# Data on point defects in crystals that contain germanium: maximum shift of a host atom and outward shift of the neighbours

Calculations with PBEsol in CP2K gave the maximum shift of a host atom and outward shift of the neighbours listed here for 13 point defects in crystals that contain germanium.

| crystal | crystal structure | defect | max. shift of a host atom (Å) | mean outward shift of neighbours (Å) |
|---|---|---|---|---|
| Ca2Pd3Ge | R-3m | Ca-on-Ge antisite, cell of 24 atoms | 0.12 | 0.10 |
| SiGe | zinc blende | Si-on-Ge antisite, cell of 54 atoms | 0.04 | −0.04 |
| Si3GeO8 | P1 | Ge-on-Si antisite (site 2 of 3), cell of 24 atoms | 0.52 | 0.09 |
| SiGe2Sn | Cm | Si-on-Sn antisite (site 2 of 3), cell of 36 atoms | 0.20 | −0.18 |
| SiGe7 | P3m1 | Si vacancy, cell of 31 atoms | 0.60 | −0.26 |
| Si5Ge7 | P3m1 | Si vacancy (site 4 of 5), cell of 47 atoms | 0.37 | −0.29 |
| SiGe3 | P3m1 | Ge-on-Si antisite (site 1 of 3), cell of 36 atoms | 0.05 | 0.05 |
| Si3Ge | Imm2 | Si vacancy (next to 1 Ge and 3 Si), +1% biaxial strain in the (010) plane, cell of 31 atoms | 0.84 | 0.20 |
| NbGe2 | P6_222 | Ge-on-Nb antisite, cell of 27 atoms | 0.20 | 0.06 |
| Li2CdGe | Heusler | Cd-on-Li antisite, cell of 32 atoms | 0.14 | 0.12 |
| Hf3GeO8 | C2 | O vacancy (site 2 of 4), cell of 23 atoms | 0.21 | −0.18 |
| Si2Ge7Sn | R3m | Ge-on-Si antisite (next to 3 Ge and 1 Sn), cell of 40 atoms | 0.05 | 0.04 |
| Si9Ge | R3m | Si vacancy (site 3 of 9), cell of 29 atoms | 0.44 | −0.34 |

Sorting the crystals by maximum shift of a host atom reveals no clear pattern in the outward shift of the neighbours. The largest outward shift of the neighbours in the table belongs to the Si vacancy in Si3Ge, at 0.20 Å, and the smallest to the Si vacancy in Si9Ge, at −0.34 Å.